For 6 crystals of space group Pmma that contain carbon, I ran SCAN calculations in VASP and collected the densities of states near the Fermi level in the table below. The crystal structures were relaxed with r2SCAN beforehand, and these calculations use those geometries. The mean atomic mass column needs no calculation, since it is fixed by the formula.

```
crystal,mean atomic mass (u),DOS within 0.2 eV of the Fermi level (states/eV per atom)
NbWAsC,91,0.506
NbWCO,76,0.479
NbWPC,80,0.466
SnC,65,0.323
NbWCN,76,0.202
GeC,42,0.186
```

There is a tendency for the mean atomic mass to be higher where the density of states near the Fermi level is higher. NbWCO has a higher density of states near the Fermi level than NbWPC (0.479 states/eV per atom vs. 0.466 states/eV per atom), yet the mean atomic mass of NbWCO is lower: 76 u vs. 80 u.